Crystals of space group P2/m, calculated densities of states near the Fermi level

The following table contains calculated values of the densities of states near the Fermi level for 11 crystals of space group P2/m. The calculations were carried out in FLEUR with PBEsol. Unlike the other columns, the mean atomic mass was not calculated but derived from the formula. The calculations do not establish that every crystal listed can be made. Some are hypothetical and exist only on paper.

```
crystal,DOS within 0.2 eV of the Fermi level (states/eV per atom),mean atomic mass (u)
Cd3Ni4Ge3,0.351,78.99
HfNbMo2N4,0.406,64.92
Ti4Si3Ge,0.516,43.54
WMo,0.524,139.90
Fe3CoNiPt3,0.742,108.80
CoCuAg2,0.913,84.55
HfNbMo2,1.054,115.82
ZrNbMo2,1.069,94.01
TiNbMo2,1.132,83.17
Ti2TaNbW4,1.152,138.12
MnFeCoNi,1.367,57.10
```

MnFeCoNi is found to have the highest density of states near the Fermi level in the table (1.367 states/eV per atom), while Cd3Ni4Ge3 has the lowest (0.351 states/eV per atom). No consistent connection is found between the density of states near the Fermi level and the mean atomic mass of the crystals listed. TiNbMo2 (density of states near the Fermi level 1.132 states/eV per atom, mean atomic mass 83.17 u) and Ti2TaNbW4 (density of states near the Fermi level 1.152 states/eV per atom, mean atomic mass 138.12 u) agree closely in the first property but not in the second. Along TiNbMo2 1.132 states/eV per atom, ZrNbMo2 1.069 states/eV per atom, HfNbMo2 1.054 states/eV per atom, where only one element moves down its group, each step is accompanied by a fall in the density of states near the Fermi level.